**Calculated effective electron mass, electronic permittivity, maximum zone-centre phonon frequency without LO shift and minimum optical phonon frequency for crystals that contain oxygen**

Here are 6 crystals that contain oxygen. For each I give the effective electron mass, electronic permittivity, maximum zone-centre phonon frequency without LO shift and minimum optical phonon frequency as I calculated them at the LDA level with Quantum ESPRESSO.

| crystal | electron mass (mₑ) | electronic relative permittivity | max. phonon at Γ, no LO shift (cm⁻¹) | min. optical phonon at Γ (cm⁻¹) |
|---|---|---|---|---|
| HfPbO3 (cubic perovskite) | 0.263 | 6.7 | 604.30 | −122.73 |
| AlAgO2 (R-3m) | 0.318 | 5.7 | 621.99 | −74.04 |
| MgSnO3 (R-3) | 0.302 | 3.9 | 631.02 | 158.18 |
| MgZnO2 (P3m1) | 0.269 | 3.7 | 552.52 | 130.25 |
| Si2N2O (Cmc2_1) | 0.484 | 3.4 | 1077.55 | 178.57 |
| SiO2 (P3_221) | 0.495 | 2.5 | 1146.42 | 128.63 |

I get the largest effective electron mass for SiO2 (0.495 mₑ) and the smallest effective electron mass for HfPbO3 (0.263 mₑ). There is a loose tendency for crystals with a larger effective electron mass to have a higher maximum zone-centre phonon frequency without LO shift too. Compare AlAgO2 with MgSnO3. The effective electron mass of AlAgO2 is 0.318 mₑ, that of MgSnO3 0.302 mₑ, but the maximum zone-centre phonon frequency without LO shift of AlAgO2, 621.99 cm⁻¹, is lower than that of MgSnO3, 631.02 cm⁻¹. The negative numbers among the phonon frequencies are imaginary frequencies, following the usual convention. Where they appear, the structure isn't stable in this form.